This table covers 12 crystals of space group Fm-3m. Their density and density of states near the Fermi level were calculated in GPAW 26.7.0 at the PBEsol level. Unlike the other columns, the mean atomic mass follows directly from the formula.

| crystal | mean atomic mass (u) | density (g/cm³) | DOS within 0.2 eV of the Fermi level (states/eV per atom) |
|---|---|---|---|
| MgNb3 | 75.8 | 7.0 | 1.12 |
| KVTl2F6 | 61.3 | 5.9 | 0.74 |
| Cu3Bi | 99.9 | 10.6 | 0.34 |
| SrIrPb2O6 | 79.0 | 8.8 | 0.58 |
| TiNbCl6 | 44.2 | 2.7 | 0.60 |
| Rb2GaAuBr6 | 91.7 | 5.1 | 0.17 |
| K2AgWBr6 | 84.9 | 4.8 | 1.18 |
| Au3Ge | 165.9 | 15.7 | 0.19 |
| Ba6In2NF | 108.7 | 5.4 | 0.91 |
| Ta3Nb | 158.9 | 15.0 | 1.36 |
| Au3Si | 154.7 | 15.1 | 0.18 |
| Cs2NaAgF6 | 51.1 | 4.9 | 0.93 |

Looking across the table, density and mean atomic mass mostly move together, a higher density usually meaning a higher mean atomic mass. Compare MgNb3 and Rb2GaAuBr6: MgNb3 has the higher density, 7.0 g/cm³ against 5.1 g/cm³, yet its mean atomic mass of 75.8 u is lower than the 91.7 u found for Rb2GaAuBr6. Despite heavier atoms, Rb2GaAuBr6 is less dense than MgNb3. Each atom takes up 30.05 Å³, against 17.86 Å³, and that accounts for the difference. For the 3 crystals that contain gold, the mean density is 12.0 g/cm³, compared with 7.2 g/cm³ for all other entries. Of all entries, Au3Ge has the highest density, at 15.7 g/cm³, and TiNbCl6 the lowest, at 2.7 g/cm³.